## A table of density and Fermi velocity for crystals of three elements

This table brings together 6 crystals of three elements and their density and Fermi velocity. The numbers come from r2SCAN+rVV10 calculations run in the unnamed plane-wave code.

```json
[
  {"crystal": "InCuPd2 (I4/mmm)", "density (g/cm³)": 10.8, "mean Fermi velocity (×10⁵ m/s)": 10.756},
  {"crystal": "ZnNiCu2 (P4/mmm)", "density (g/cm³)": 9.2, "mean Fermi velocity (×10⁵ m/s)": 6.977},
  {"crystal": "InNiCu2 (P4/mmm)", "density (g/cm³)": 9.5, "mean Fermi velocity (×10⁵ m/s)": 6.308},
  {"crystal": "MnRh2Sn (Heusler)", "density (g/cm³)": 10.4, "mean Fermi velocity (×10⁵ m/s)": 6.225},
  {"crystal": "ZnSiSb2 (R3m)", "density (g/cm³)": 5.1, "mean Fermi velocity (×10⁵ m/s)": 4.962},
  {"crystal": "MgSiN2 (P-6m2)", "density (g/cm³)": 2.6, "mean Fermi velocity (×10⁵ m/s)": 1.667}
]
```

If you sort the crystals by Fermi velocity, the density generally climbs along with it, if not at every single step. ZnNiCu2 goes against this: its Fermi velocity is higher than that of MnRh2Sn (6.977 ×10⁵ m/s against 6.225 ×10⁵ m/s), yet its density is lower (9.2 g/cm³ against 10.4 g/cm³). The density ranges from 2.6 g/cm³ for MgSiN2 up to 10.8 g/cm³ for InCuPd2. If we split the table, the 3 crystals that contain copper come to a mean density of 9.8 g/cm³, against 6.0 g/cm³ for all others.